## Worked example with crystals that contain sodium: maximum zone-centre phonon frequency without LO shift and minimum optical phonon frequency

Below you will find 12 crystals that contain sodium. Their maximum zone-centre phonon frequency without LO shift and minimum optical phonon frequency were calculated with MACE-MPA-0, and MACE was the program used. The column with the mean atomic mass is worked out from the formula and is not an output of the calculations.

<table>
<tr><th>crystal</th><th>mean atomic mass (u)</th><th>max. phonon at Γ, no LO shift (cm⁻¹)</th><th>min. optical phonon at Γ (cm⁻¹)</th></tr>
<tr><td>Na2Hg (I4/mcm)</td><td>82</td><td>136.3</td><td>34</td></tr>
<tr><td>NaLa3Au2O6 (C2/m)</td><td>77</td><td>552.0</td><td>−56</td></tr>
<tr><td>Cs2NaCuO2 (C2/m)</td><td>64</td><td>607.9</td><td>53</td></tr>
<tr><td>Na2SnBiAsS6 (P3)</td><td>58</td><td>317.5</td><td>52</td></tr>
<tr><td>NaGdO2 (I4_1/amd)</td><td>53</td><td>389.6</td><td>68</td></tr>
<tr><td>Na3LiBr4 (P-43m)</td><td>49</td><td>256.2</td><td>41</td></tr>
<tr><td>Na3InS2 (Pmmm)</td><td>41</td><td>306.7</td><td>−44</td></tr>
<tr><td>NaLuTi2O6 (Amm2)</td><td>39</td><td>798.8</td><td>29</td></tr>
<tr><td>NaScZr2O6 (P4/mmm)</td><td>35</td><td>825.9</td><td>−315</td></tr>
<tr><td>Na2ScInO4 (P-3m1)</td><td>34</td><td>584.0</td><td>−97</td></tr>
<tr><td>NaCa2V3O10 (P4/mmm)</td><td>26</td><td>998.8</td><td>−215</td></tr>
<tr><td>NaLiTi4O8 (F-43m)</td><td>25</td><td>656.5</td><td>113</td></tr>
</table>

Looking down the column, NaCa2V3O10 has the highest maximum zone-centre phonon frequency without LO shift in the table (998.8 cm⁻¹), while Na2Hg has the lowest (136.3 cm⁻¹). One trend stands out: when the maximum zone-centre phonon frequency without LO shift is higher, the mean atomic mass is in most cases lower.

Exceptions do occur, such as NaLa3Au2O6 compared with Na3LiBr4. With 552.0 cm⁻¹ against 256.2 cm⁻¹, NaLa3Au2O6 has the higher maximum zone-centre phonon frequency without LO shift, but its mean atomic mass (77 u) is higher than that of Na3LiBr4 (49 u). Another counterexample comes from Cs2NaCuO2 and Na3InS2. If you look at the maximum zone-centre phonon frequency without LO shift, Cs2NaCuO2 has the higher value (607.9 cm⁻¹ against 306.7 cm⁻¹). Now look at the mean atomic mass. Here Cs2NaCuO2 has 64 u and Na3InS2 has 41 u, so the mean atomic mass of Cs2NaCuO2 is higher than that of Na3InS2. On average, the maximum zone-centre phonon frequency without LO shift is 676.7 cm⁻¹ for the 8 crystals that contain oxygen and 254.2 cm⁻¹ for the remaining ones. Some phonon frequencies in a table like this one can be negative. By convention these stand for imaginary frequencies, which show that the structure is not stable in this form.